### Results for crystals of space group Cm: mean nearest-neighbour distance, density and Young's modulus

Listed below are the mean nearest-neighbour distance, density and Young's modulus of 10 crystals of space group Cm. All values were calculated at the SevenNet-l3i5+D3(BJ) level, with SevenNet used throughout.

```
crystal       mean nearest-neighbour distance (Å)  density (g/cm³)  Young's modulus (GPa)
Bi2Sb2Te5S                                 2.9722            7.128                   41.0
BiSb5Te7Se2                                2.9760            6.748                   40.8
ScInTe3                                    2.8866            6.124                   25.1
HfSn2Se4S2                                 2.6240            6.006                   43.9
GaIn5Sb5As                                 2.7319            5.595                   36.3
Sn2Se3S                                    2.6588            5.530                   40.5
AlIn3Sb4                                   2.7441            5.327                   35.0
Mg4ZnCdTe6                                 2.7398            4.422                   31.6
Ga6SeS5                                    2.3524            4.127                   37.9
Mg5Zn3TeSeS6                               2.4075            3.268                   46.5
```

The extremes of the density are given by Bi2Sb2Te5S with 7.128 g/cm³ at the upper end and by Mg5Zn3TeSeS6 with 3.268 g/cm³ at the lower end. Where the mean nearest-neighbour distance is larger, the density is mostly higher too. Not every pair fits. For AlIn3Sb4 the mean nearest-neighbour distance is 2.7441 Å and the density is 5.327 g/cm³. For HfSn2Se4S2 they are 2.6240 Å and 6.006 g/cm³. The density of AlIn3Sb4 is lower, although its mean nearest-neighbour distance is larger.

Calculations of this kind do not establish that every crystal listed can be made. Some of them exist only on paper.